The values in the following table are the lattice parameter a and density of 10 crystals of space group Pm-3m that contain phosphorus. I obtained them from PBEsol calculations carried out in the unnamed plane-wave code. The column of mean atomic mass needs no calculation, since the formula fixes it.

| crystal | mean atomic mass (u) | a (Å) | density (g/cm³) |
|---|---|---|---|
| Ca3GeP | 44.8 | 5.319 | 2.47 |
| Ga3InP4 | 56.0 | 5.197 | 5.30 |
| Ga4P3N | 48.2 | 4.925 | 5.36 |
| GaIn3P4 | 67.3 | 5.379 | 5.74 |
| Ga4PN3 | 44.0 | 4.504 | 6.40 |
| CdNi3P | 63.9 | 4.130 | 7.53 |
| Lu3ZrP4 | 92.5 | 5.378 | 7.90 |
| Lu4Sb3P | 137.0 | 5.873 | 8.99 |
| Lu4As3P | 119.5 | 5.565 | 9.21 |
| Lu4Bi3P | 169.7 | 5.980 | 10.54 |

A higher mean atomic mass mostly goes with a larger lattice parameter a in this table. Compare CdNi3P and Ca3GeP. Although the mean atomic mass of CdNi3P (63.9 u) is higher than that of Ca3GeP (44.8 u), the lattice parameter a of CdNi3P (4.130 Å) is smaller than that of Ca3GeP (5.319 Å).

I find the largest lattice parameter a for Lu4Bi3P and the smallest for CdNi3P, at 5.980 Å and 4.130 Å respectively. Averaged over the 4 crystals that contain lutetium, the lattice parameter a comes to 5.699 Å, against 4.909 Å for the rest. In the series Lu4As3P 5.565 Å, Lu4Sb3P 5.873 Å, Lu4Bi3P 5.980 Å a single element is replaced by the next one down its group each time, and each replacement raises the lattice parameter a.